### Degree of spin polarisation near the Fermi level, density of states near the Fermi level and net spin moment per atom for a set of crystals of space group Pm-3m that contain nitrogen

The table below lists the degree of spin polarisation near the Fermi level, density of states near the Fermi level and net spin moment per atom of 15 crystals of space group Pm-3m that contain nitrogen, all calculated with r2SCAN in VASP.

```
crystal  degree of spin polarisation (%)  DOS within 0.2 eV of the Fermi level (states/eV per atom)  net moment per atom (μB)
HfCr3N4                             17.9                                                       0.20                       1.1
V3CdN                               22.9                                                       0.70                       0.8
Fe3PdN                              79.9                                                       0.64                       1.8
Ni4N                                69.5                                                       1.38                       0.4
Gd3InN                              50.8                                                       0.31                       4.4
Mn3PdN                              67.0                                                       0.63                       2.3
Ti3CrN4                              0.1                                                       0.39                       0.3
Fe3NiN                              71.8                                                       0.72                       1.8
Fe3RhN                              77.0                                                       0.66                       1.9
Hf3CrN4                             17.4                                                       0.26                       0.4
Co4N                                79.5                                                       0.97                       1.3
Co3PbN                              48.5                                                       0.30                       0.8
CdCo3N                              53.2                                                       0.55                       0.8
Ti3VN4                              29.5                                                       0.52                       0.2
TiCr3N4                             21.0                                                       0.19                       1.1
```

Crystals with a higher degree of spin polarisation near the Fermi level tend to have a higher density of states near the Fermi level as well, though the trend is not strict. This does not hold for Fe3PdN and Ni4N: the degree of spin polarisation near the Fermi level of Fe3PdN is higher (79.9 % compared with 69.5 %), but its density of states near the Fermi level is lower, 0.64 states/eV per atom against 1.38 states/eV per atom.